**Computed lattice parameter a and density of crystals of space group I-4 that contain nitrogen**

This table holds the lattice parameter a and density that I calculated for 6 crystals of space group I-4 that contain nitrogen. The calculations were done with MACE-MPA-0+D3(BJ) in MACE.

| crystal | a (Å) | density (g/cm³) |
|---|---|---|
| SiGe5N8 | 6.82 | 5.3 |
| In4As2PN | 5.78 | 5.7 |
| Ga4As2PN | 5.34 | 5.2 |
| Al4As2PN | 5.31 | 3.5 |
| LiH2N | 4.95 | 1.2 |
| Li3AgH8N4 | 4.93 | 2.3 |

Of all the crystals, SiGe5N8 has the largest lattice parameter a, at 6.82 Å, and Li3AgH8N4 has the smallest, at 4.93 Å. Sorting by lattice parameter a shows a tendency: the crystals with a larger lattice parameter a mostly have a higher density. This does not hold for SiGe5N8 and In4As2PN. Although SiGe5N8 has the larger lattice parameter a (6.82 Å against 5.78 Å), its density of 5.3 g/cm³ is lower than that of In4As2PN, 5.7 g/cm³.